For this report I calculated the volume per atom and band gap of 14 crystals of space group I4/mmm that contain oxygen, using PW91 in SIESTA 5.4.2, and the results are gathered in the table below. The mean atomic mass is fixed by the formula, so it is not one of the calculated results.

```
crystal,mean atomic mass (u),volume per atom (Å³),band gap (eV)
Sr2Cu3I2O4,62.2,20.660,0.0
K2NiO2,33.8,20.189,0.8
Nb2O5,38.0,19.274,0.9
Ta2O5,63.1,19.177,1.6
Ba2PbO4,78.0,18.625,1.0
BaO2,56.4,17.164,2.4
Ba2HfO4,73.9,17.045,3.5
Ba4ZrHfPb2O12,71.3,15.774,0.0
NaCuO,34.2,15.692,1.2
Ba2TiO4,55.2,15.649,1.8
V2O5,26.0,15.615,0.0
BaCu2O2,59.3,14.153,0.0
Sr2TiO4,41.0,13.934,1.9
LiCuO,28.8,11.782,1.4
```

In the series V2O5 0.0 eV, Nb2O5 0.9 eV, Ta2O5 1.6 eV, only one element changes, moving down its group, and the band gap rises at each step. Knowing the band gap of a crystal in this table does not say much about its volume per atom. It is worth bearing in mind that PW91 usually gives band gaps smaller than those measured. With PW91, calculated volumes are usually a little larger than measured, and the densities are correspondingly slightly too low.